The table below lists the density and volume per atom of 10 crystals that contain nickel, calculated with r2SCAN in the unnamed plane-wave code. The mean atomic mass in the table was taken from the formula, not calculated.

| crystal | density (g/cm³) | mean atomic mass (u) | volume per atom (Å³) |
|---|---|---|---|
| Li4GaNi5 (P4/m) | 5.9 | 39 | 10.918 |
| NiAuF6 (P3) | 6.1 | 46 | 12.542 |
| Ni2Si (antifluorite) | 6.6 | 48 | 12.149 |
| GaNi7P2 (I4/mmm) | 7.9 | 54 | 11.404 |
| Fe3Ni2 (C2/m) | 8.3 | 57 | 11.334 |
| Ni4PtRuSi6 (I-42m) | 7.2 | 58 | 13.429 |
| Co3Ni3Sn4TeS3 (Cm) | 7.6 | 75 | 16.496 |
| HfGaNi (P-62m) | 11.2 | 102 | 15.165 |
| Ni3PtW (Cm) | 14.9 | 111 | 12.403 |
| NiAgW2 (Pmmm) | 15.1 | 134 | 14.701 |

NiAgW2 came out with the highest density, 15.1 g/cm³, while Li4GaNi5 had the lowest density, 5.9 g/cm³. In most cases, the crystals with the higher density also showed the higher mean atomic mass. An exception to this was found in GaNi7P2 compared with Ni4PtRuSi6: 7.9 g/cm³ against 7.2 g/cm³ for the density, which is higher for GaNi7P2, but 54 u against 58 u for the mean atomic mass, which is lower for GaNi7P2. For Ni4PtRuSi6 the mean atomic mass was higher than for GaNi7P2, yet the density was lower. This followed from the volume per atom, which was 13.429 Å³ for Ni4PtRuSi6 and 11.404 Å³ for GaNi7P2. The trend also failed for Fe3Ni2 and Co3Ni3Sn4TeS3. Although Fe3Ni2 had a higher density than Co3Ni3Sn4TeS3 (8.3 g/cm³ vs. 7.6 g/cm³), the mean atomic mass of Fe3Ni2 (57 u) was lower than that of Co3Ni3Sn4TeS3 (75 u). More room per atom (16.496 Å³ for Co3Ni3Sn4TeS3, 11.334 Å³ for Fe3Ni2) explained why Co3Ni3Sn4TeS3 was less dense than Fe3Ni2 even with heavier atoms.